Using HSE06 in the unnamed plane-wave code, we obtained the maximum atomic spin moment and density of states near the Fermi level of 10 films that contain oxygen. The table shows them. The crystal structures were relaxed with PBEsol beforehand.

```
crystal            crystal structure                     film  max. spin moment of an atom (μB)  DOS within 0.2 eV of the Fermi level (states/eV per atom)
Sr2CoCu2S2O2(100)             I4/mmm                    3.8 Å                             2.414                                                       0.19
Cr2CuAg3O4(10-10)                  –  10 Å, Cu at the surface                             2.562                                                       0.13
NaCr2Ag3O4(10-10)                  –  10 Å, Na at the surface                             2.573                                                       0.12
Ti8Cr4C3O3(110)                    –   7 Å, Cr at the surface                             2.854                                                       0.25
Ti8V4C3O3(110)                     –    7 Å, V at the surface                             1.801                                                       0.27
CrAg2O2(10-10)                     –  10 Å, Ag at the surface                             2.564                                                       0.12
Ti8Mn4C3O3(110)                    –   7 Å, Mn at the surface                             3.702                                                       0.20
V4SeO7(110)                        –  13 Å, Se at the surface                             1.176                                                       0.07
Mn2ZnO6(10-10)                 P-31m                   12.4 Å                             2.633                                                       0.11
Cr2Ag3AuO4(10-10)                  –  10 Å, Au at the surface                             2.558                                                       0.13
```

We find no clear link between density of states near the Fermi level and maximum atomic spin moment in these crystals. The maximum atomic spin moment ranges from 1.176 μB for V4SeO7(110) to 3.702 μB for Ti8Mn4C3O3(110).